Below are the density of states near the Fermi level and substitution energy of 6 point defects in crystals that contain gallium. None of these values is measured: each was calculated with PBEsol, using VASP.

| crystal | crystal structure | defect | DOS within 0.4 eV of the Fermi level (states/eV per atom) | substitution energy (eV) |
|---|---|---|---|---|
| GaInSb2 | Cm | Se-doped, +2% biaxial strain in the (11-20) plane, cell of 36 atoms | 0.116 | -0.356 |
| CaGaGe | P6_3/mmc | Si-doped, cell of 36 atoms | 0.205 | 0.252 |
| Mg4GaBi | R-3m | Al-doped, cell of 24 atoms | 0.211 | 0.558 |
| ZrGa3 | I4/mmm | Ta-doped, cell of 36 atoms | 0.278 | 1.154 |
| Ga2Cu | P4/mmm | Pb-doped, cell of 24 atoms | 0.284 | 1.015 |
| AlGaMo6 | Pm-3 | Zn-doped, cell of 32 atoms | 0.427 | 0.802 |

On the whole, the density of states near the Fermi level is higher where the substitution energy is higher. Ta-doped ZrGa3 and Zn-doped AlGaMo6 go against this tendency. The substitution energy is higher for Ta-doped ZrGa3 (1.154 eV) than for Zn-doped AlGaMo6 (0.802 eV), whereas the density of states near the Fermi level of Ta-doped ZrGa3, 0.278 states/eV per atom, is lower than that of Zn-doped AlGaMo6, 0.427 states/eV per atom. The highest substitution energy here is that of Ta-doped ZrGa3, 1.154 eV, and the lowest is found for Se-doped GaInSb2, -0.356 eV.